This table covers 10 crystals of three elements. It gives their transverse speed of sound and shear modulus, calculated with MEAM. The program was LAMMPS.

| crystal | transverse speed of sound (km/s) | shear modulus (GPa) |
|---|---|---|
| Fe2Co2Ni (C2/m) | 3.2 | 88.07 |
| MnFe6Co (P4/mmm) | 3.2 | 81.23 |
| FeCo2Ni (Pmm2) | 3.1 | 80.78 |
| MnCoNi6 (C2/m) | 3.1 | 81.41 |
| FeCo3Ni (R3m) | 3.1 | 80.61 |
| MnCo4Ni3 (P-4m2) | 3.0 | 79.89 |
| MnFeNi6 (Fm-3m) | 3.0 | 75.20 |
| Mn2Co3Ni3 (P-4m2) | 2.9 | 72.18 |
| Fe2CoNi (P2/m) | 2.7 | 59.91 |
| Mn2FeCo5 (I4/mmm) | 2.3 | 45.98 |

As a rule, the transverse speed of sound is higher where the shear modulus is higher. The rule is not strict. Compare MnCoNi6 and MnFe6Co. The shear modulus of MnCoNi6 is higher: 81.41 GPa against 81.23 GPa. But its transverse speed of sound is lower: 3.1 km/s against 3.2 km/s. Of all entries, Fe2Co2Ni has the highest shear modulus: 88.07 GPa. At the other end is Mn2FeCo5, with 45.98 GPa.